### Computed band gap and effective electron mass, crystals of space group C2

The table lists band gap and effective electron mass for 6 crystals of space group C2, calculated with PBEsol+D3(BJ) in GPAW 26.7.0. Structures were relaxed beforehand with PBE. Unlike the other columns, the mean atomic mass needs no calculation: the formula fixes it.

```json
[
  {"crystal": "Na2AlGaSi4O12", "band gap (eV)": 4.55, "electron mass (mₑ)": 0.44, "mean atomic mass (u)": 22.35},
  {"crystal": "SiSn2CO8", "band gap (eV)": 2.38, "electron mass (mₑ)": 0.62, "mean atomic mass (u)": 33.79},
  {"crystal": "SnSiO4", "band gap (eV)": 2.88, "electron mass (mₑ)": 1.09, "mean atomic mass (u)": 35.13},
  {"crystal": "Au2AsPO8", "band gap (eV)": 1.64, "electron mass (mₑ)": 2.95, "mean atomic mass (u)": 52.32},
  {"crystal": "Au2BiAsO8", "band gap (eV)": 1.13, "electron mass (mₑ)": 1.46, "mean atomic mass (u)": 67.15},
  {"crystal": "Al2In2SbAs2P", "band gap (eV)": 0.48, "electron mass (mₑ)": 0.05, "mean atomic mass (u)": 73.27}
]
```

Na2AlGaSi4O12 has the largest band gap (4.55 eV), Al2In2SbAs2P the smallest (0.48 eV). In most cases a higher mean atomic mass comes with a smaller band gap. Not every pair follows this. For SnSiO4 the mean atomic mass is 35.13 u, for SiSn2CO8 it is 33.79 u, yet the band gap of SnSiO4, at 2.88 eV, is larger than the 2.38 eV of SiSn2CO8. The 3 crystals that contain silicon have a mean band gap of 3.27 eV. The others average 1.08 eV.